For 8 crystals that contain bromine, the minimum direct gaps were calculated with rSCAN, using Quantum ESPRESSO, and are collected in the table that follows. The geometries were not optimized anew: they had been relaxed beforehand with PBEsol. The mean atomic mass in the table is not a result of the calculations. It follows directly from the chemical formula.

```
crystal	structure	minimum direct gap (eV)	mean atomic mass (u)
CsSrBr3	Cm	5.02	92.05
Cs3BrCl2	P-6m2	4.98	91.59
CaBrCl	P2/m	5.39	51.81
CsRbBr2	P4/mmm	4.80	94.55
CaBr2	rutile	4.98	66.63
KBr	CsCl type	4.97	59.50
CdHgPBr	Pmm2	1.36	105.97
CsBr	rock salt	4.85	106.41
```

- The minimum direct gap and the mean atomic mass tend to move in opposite directions: where the minimum direct gap is larger, the mean atomic mass is mostly lower.
- The tendency does not hold in every case. Compare CsSrBr3 and KBr: the former has the larger minimum direct gap (5.02 eV against 4.97 eV), but its mean atomic mass is higher (92.05 u against 59.50 u).
- The largest minimum direct gap in the table belongs to CaBrCl (5.39 eV), the smallest to CdHgPBr (1.36 eV).